# Data set of minimum direct gaps for crystals that contain bromine

For 8 crystals that contain bromine, the table reports the minimum direct gaps. These are calculated values: GPAW 26.7.0 was used with r2SCAN+D3(BJ) throughout. All crystal structures in this set come from an earlier relaxation with PBEsol. Please keep in mind that the mean atomic mass follows from the formula alone and did not come out of the calculations.

```
crystal    structure  mean atomic mass (u)  minimum direct gap (eV)
Cu5AuBr6        P3m1                  82.8                    0.437
KPbIBrCl        Pmmm                  97.7                    1.563
CsPbIBrCl       Pmmm                 116.5                    1.648
KBa2BrO6       Fm-3m                  49.0                    2.183
Na5Br4F       I4/mmm                  45.4                    4.103
CsBrF6           R-3                  40.9                    4.261
NaBBr4          Cmcm                  58.9                    4.891
Na3BrCl2      I4/mmm                  36.6                    5.515
```

The minimum direct gap ranges from 0.437 eV for Cu5AuBr6 to 5.515 eV for Na3BrCl2. Looking at the minimum direct gap and the mean atomic mass side by side, one tends to fall as the other rises. Compare CsPbIBrCl with Cu5AuBr6. Although CsPbIBrCl has the larger minimum direct gap (1.648 eV, against 0.437 eV for Cu5AuBr6), its mean atomic mass of 116.5 u is higher than the 82.8 u of Cu5AuBr6. Likewise, NaBBr4 has a larger minimum direct gap than Na5Br4F (4.891 eV and 4.103 eV), yet the mean atomic mass of NaBBr4 (58.9 u) is higher than the mean atomic mass of Na5Br4F (45.4 u). If the table is split into the 3 crystals that contain sodium and the rest, the mean minimum direct gap is 4.836 eV for the first group and 2.018 eV for the second. Whether each of these crystals can be made is not something these calculations can show. Some exist only on paper.